Volume per atom, density and formation energy in crystals of space group P-6m2 that contain tin

This table covers 11 crystals of space group P-6m2 that contain tin. Its columns give the volume per atom, density and formation energy. The numbers come from SevenNet-0 calculations run in SevenNet. Note the mean atomic mass in the table. It depends only on the formula and is not a calculation result.

| crystal | volume per atom (Å³) | density (g/cm³) | formation energy (eV/atom) | mean atomic mass (u) |
|---|---|---|---|---|
| Co4GeSn | 12.75 | 9.27 | 0.01 | 71.2 |
| Ni3CuSn2 | 14.52 | 9.09 | −0.06 | 79.5 |
| GaCu6Sn | 13.56 | 8.72 | −0.04 | 71.2 |
| Co4SnP | 12.24 | 8.72 | −0.03 | 64.2 |
| Cu5Sn3 | 17.12 | 8.17 | 0.11 | 84.2 |
| LaCeCu2Sn2 | 24.11 | 7.39 | −0.55 | 107.3 |
| In2CdSnO6 | 14.24 | 6.49 | −1.34 | 55.7 |
| ZnIn2SnO6 | 13.21 | 6.41 | −1.45 | 51.0 |
| MgIn2SnO6 | 13.10 | 5.94 | −1.70 | 46.9 |
| Ti6AlSn | 17.41 | 5.16 | −0.34 | 54.1 |
| GeSnO4 | 25.19 | 2.80 | −1.41 | 42.6 |

- Which crystal has the highest density? The answer is Co4GeSn, with 9.27 g/cm³. The lowest density is found for GeSnO4, with 2.80 g/cm³.
- Now compare the formation energy with the density. Crystals with a higher formation energy mostly have a higher density as well. This is a tendency, not a strict rule.
- Not every crystal follows this trend. Compare Cu5Sn3 with Ni3CuSn2. Cu5Sn3 has the higher formation energy of the two, 0.11 eV/atom against −0.06 eV/atom. Yet its density is lower, 8.17 g/cm³ against 9.09 g/cm³.
- The table contains 4 crystals that contain oxygen. For these, the mean density comes to 5.41 g/cm³. For all others it comes to 8.07 g/cm³.